**Table of gap between filled and empty levels, distance to the site's neighbours and change in volume per atom for point defects in crystals that contain tantalum**

The table lists the gap between filled and empty levels, distance to the site's neighbours and change in volume per atom of 10 point defects in crystals that contain tantalum, which we calculate with HSE06 in the unnamed code.

| crystal | crystal structure | defect | gap between filled and empty levels (eV) | mean distance to neighbours (Å) | change in volume (%) |
|---|---|---|---|---|---|
| TaAs | I4_1md | Si-doped, cell of 36 atoms | 0.00 | 2.5881 | -0.059 |
| Ta3S5 | P1 | As-doped, cell of 32 atoms | 0.00 | 2.5760 | 0.397 |
| Sr2TaAlO6 | Fm-3m | 16.7% S | 5.20 | 2.5459 | 29.645 |
| YTaO4 | P2/c | 3.12% Se | 4.64 | 2.4889 | 5.598 |
| TaNO | P2_1/c | 4.17% P | 2.29 | 2.3607 | 1.763 |
| TaGaO4 | P2/c | 6.25% S | 3.52 | 2.3071 | 4.723 |
| LiTaO3 | R3c | In-doped, cell of 40 atoms | 1.18 | 2.1143 | 1.819 |
| CaTa4O11 | P6_322 | Zr-doped, cell of 32 atoms | 1.97 | 2.0797 | 2.291 |
| Ta3N5 | Cmcm | Ru-doped, cell of 48 atoms | 1.44 | 2.0512 | -0.422 |
| GdTaO4 | C2/c | N-doped, cell of 24 atoms | 2.36 | 1.9418 | 0.936 |

Of all entries, Sr2TaAlO6 with 16.7% S shows the largest change in volume per atom (29.645 %) and Ru-doped Ta3N5 the smallest change in volume per atom (-0.422 %). In most cases, a larger change in volume per atom goes with a larger gap between filled and empty levels. The tendency does not hold for As-doped Ta3S5 and Ru-doped Ta3N5. Although As-doped Ta3S5 has the larger change in volume per atom of the two, 0.397 % against -0.422 %, its gap between filled and empty levels of 0.00 eV is smaller than the 1.44 eV of Ru-doped Ta3N5. The tendency fails for In-doped LiTaO3 and N-doped GdTaO4 too. Here In-doped LiTaO3 reaches the larger change in volume per atom (1.819 % against 0.936 %), and yet the gap between filled and empty levels of In-doped LiTaO3 is smaller than that of N-doped GdTaO4, at 1.18 eV compared with 2.36 eV.